**Calculated substitution energy, distance to the site's neighbours and change in volume per atom, sulfur-doped crystals that contain nitrogen**

For 10 sulfur-doped crystals that contain nitrogen, the substitution energy, distance to the site's neighbours and change in volume per atom were calculated with PBEsol using VASP. The results are tabulated below.

| crystal | crystal structure | defect | substitution energy (eV) | mean distance to neighbours (Å) | change in volume (%) |
|---|---|---|---|---|---|
| Ca3SbN | Pm-3m | S-doped, cell of 35 atoms | 0.061 | 3.39 | -1.199 |
| Sc2InN3 | Immm | S-doped, +2.4% biaxial strain in the (001) plane, cell of 30 atoms | 0.999 | 2.50 | 1.867 |
| Zr4C3N | R-3m | S-doped, cell of 32 atoms | 1.509 | 2.48 | 2.745 |
| Ti2CrCN2 | P-3m1 | S-doped, cell of 24 atoms | 0.606 | 2.31 | 3.609 |
| Sc2AlInN4 | I4/mmm | S-doped, cell of 32 atoms | 1.806 | 2.41 | 3.700 |
| Hf3CN2 | P-3m1 | S-doped, cell of 24 atoms | 2.717 | 2.44 | 3.784 |
| Sc2GaN3 | Immm | S-doped, cell of 30 atoms | 1.294 | 2.43 | 3.901 |
| Ti2MoCN2 | P-6m2 | S-doped, cell of 24 atoms | 1.723 | 2.31 | 4.037 |
| Ga2AsN | R3m | S-doped, cell of 28 atoms | -1.203 | 2.52 | 5.038 |
| BC2N | Pmm2 | S-doped, cell of 32 atoms | 9.933 | 1.88 | 5.989 |

The table showed a tendency for the substitution energy to be lower in crystals whose distance to the site's neighbours was larger. S-doped Hf3CN2 and S-doped Ti2CrCN2 were one exception. Although S-doped Hf3CN2 had the larger distance to the site's neighbours (2.44 Å, against 2.31 Å for S-doped Ti2CrCN2), its substitution energy of 2.717 eV was higher than the 0.606 eV of S-doped Ti2CrCN2. Each defect was neutral, and its energy referred to exchange of atoms with the pure elements.